This entry records calculated formation energy, band gap and volume per atom for 11 crystals that contain caesium. All values were obtained with TPSS as implemented in VASP 6.6.1. It should be recorded that these results do not show which of the crystals can actually be prepared. Some are known only from calculation.

```
crystal             structure  formation energy (eV/atom)  band gap (eV)  volume per atom (Å³)
CsSrI3       cubic perovskite                      -1.795          4.027                  54.8
CsBaI3       cubic perovskite                      -1.804          3.951                  63.3
Cs2BaV4O12             P4/mmm                      -2.469          2.737                  20.3
CsLiTe                 P4/nmm                      -1.138          2.573                  36.2
CsPbI3       cubic perovskite                      -1.122          1.600                  52.4
CsRbAgSbCl6             F-43m                      -1.292          1.453                  31.3
Cs2Mg2SbP                P4mm                      -0.632          1.188                  33.6
Cs2CdHgCl6              Fm-3m                      -1.349          0.679                  30.7
CsHgSe                   Cmcm                      -0.459          0.000                  39.2
CsIrS2                   R-3m                      -0.294          0.000                  26.3
CsRbAgAuCl6             F-43m                      -1.022          0.000                  27.6
```

A higher formation energy generally goes together with a smaller band gap in this table. The tendency does not hold for CsPbI3 and Cs2CdHgCl6. Although the formation energy of CsPbI3 is higher (-1.122 eV/atom, compared with -1.349 eV/atom), its band gap of 1.600 eV is larger than the 0.679 eV of Cs2CdHgCl6. Averaged over the 3 crystals that contain iodine, the band gap is 3.193 eV. For the others the average is 1.079 eV.